We used UPET with PET-OMAD-S to calculate the surface energy and mean nearest-neighbour distance of 8 films that contain lead. The table shows the values.

```
crystal            crystal structure    film  surface energy (J/m²)  mean nearest-neighbour distance (Å)
GePbSeS(100)                  Pmn2_1   6.1 Å                  0.513                                2.557
GePb2(100)                     I-4m2   9.3 Å                  0.130                                2.839
SnPb4Te4Se(11-20)                R3m   6.9 Å                  0.487                                2.904
Pb3Te2Se(10-10)                P-3m1  11.6 Å                  0.435                                3.007
CsPbBr3(100)                  I4/mcm  12.2 Å                  0.121                                3.038
TaPbSe2(11-20)                 P-6m2   5.1 Å                  0.916                                2.630
PbCl2(010)                      Pnma   4.5 Å                  0.078                                2.802
TaPbS2(11-20)               P6_3/mmc   5.1 Å                  1.079                                2.497
```

The largest mean nearest-neighbour distance in the table is that of CsPbBr3(100), 3.038 Å. The smallest is that of TaPbS2(11-20), 2.497 Å. The surface energy tends to fall as the mean nearest-neighbour distance rises. Compare Pb3Te2Se(10-10) and PbCl2(010). The mean nearest-neighbour distance is 3.007 Å for Pb3Te2Se(10-10) and 2.802 Å for PbCl2(010). The surface energy of Pb3Te2Se(10-10), 0.435 J/m², is nevertheless higher than that of PbCl2(010), 0.078 J/m².